Crystals of space group Immm and their mean nearest-neighbour distance, minimum optical phonon frequency and maximum zone-centre phonon frequency without LO shift

This table gives mean nearest-neighbour distance, minimum optical phonon frequency and maximum zone-centre phonon frequency without LO shift for 8 crystals of space group Immm. The values are not measured. They were calculated with r2SCAN, using VASP. The mean atomic mass follows from the chemical formula alone, so it is not a calculated result.

```
crystal  mean atomic mass (u)  mean nearest-neighbour distance (Å)  min. optical phonon at Γ (cm⁻¹)  max. phonon at Γ, no LO shift (cm⁻¹)
Hf3WO8                  70.61                                2.041                             48.6                                795.22
YGa2N3                  45.06                                2.129                           −264.8                                613.11
LuSc2N3                 51.15                                2.268                            176.7                                566.81
YSc2N3                  36.81                                2.275                            161.5                                555.92
ScIn2N3                 52.77                                2.285                            132.6                                533.80
CaS2                    34.73                                2.376                            144.1                                488.60
Al2Ni                   37.55                                2.536                            209.9                                456.39
Ca5Se4S                 54.83                                2.928                             82.8                                269.13
```

Ca5Se4S has the largest mean nearest-neighbour distance, 2.928 Å. Hf3WO8 has the smallest, 2.041 Å. The ranking by mean nearest-neighbour distance and the ranking by maximum zone-centre phonon frequency without LO shift are mirror images of each other for all crystals in the table. In the table of phonon frequencies, a negative value stands for an imaginary frequency. An imaginary frequency means that the structure is not stable in this form.